Calculations with PBE, carried out in SIESTA 5.4.2, provided the change in volume per atom and distance to the site's neighbours of the 7 point defects in crystals that contain mercury given in the table.

```json
[
  {"crystal": "ZnHg2SeS2", "crystal structure": "P3m1", "defect": "12.5% Br", "change in volume (%)": 3.285, "mean distance to neighbours (Å)": 2.9899},
  {"crystal": "Li3Mg3Hg2", "crystal structure": "P-6m2", "defect": "Al-doped, cell of 24 atoms", "change in volume (%)": 0.052, "mean distance to neighbours (Å)": 2.9777},
  {"crystal": "HgTe", "crystal structure": "P3_121", "defect": "Bi-doped, cell of 24 atoms", "change in volume (%)": 0.034, "mean distance to neighbours (Å)": 2.9744},
  {"crystal": "Cd5HgTe3S3", "crystal structure": "P3m1", "defect": "16.7% Bi", "change in volume (%)": 0.301, "mean distance to neighbours (Å)": 2.9515},
  {"crystal": "HgAl2Se4", "crystal structure": "C2", "defect": "25% Sn, +3% biaxial strain in the (110) plane", "change in volume (%)": 3.773, "mean distance to neighbours (Å)": 2.7568},
  {"crystal": "Zn2Cd2HgS5", "crystal structure": "R3m", "defect": "6.67% Bi", "change in volume (%)": 3.475, "mean distance to neighbours (Å)": 2.7365},
  {"crystal": "Be3HgS4", "crystal structure": "Cm", "defect": "16.7% Ga", "change in volume (%)": 6.706, "mean distance to neighbours (Å)": 2.4619}
]
```

Of the crystals listed, Be3HgS4 with 16.7% Ga has the largest change in volume per atom (6.706 %) and Bi-doped HgTe the smallest change in volume per atom (0.034 %). Where the distance to the site's neighbours is larger, the change in volume per atom is mostly smaller. Counter to this tendency, the change in volume per atom of ZnHg2SeS2 with 12.5% Br (3.285 %) is larger than that of Bi-doped HgTe (0.034 %), even though the distance to the site's neighbours of ZnHg2SeS2 with 12.5% Br is larger (2.9899 Å vs 2.9744 Å).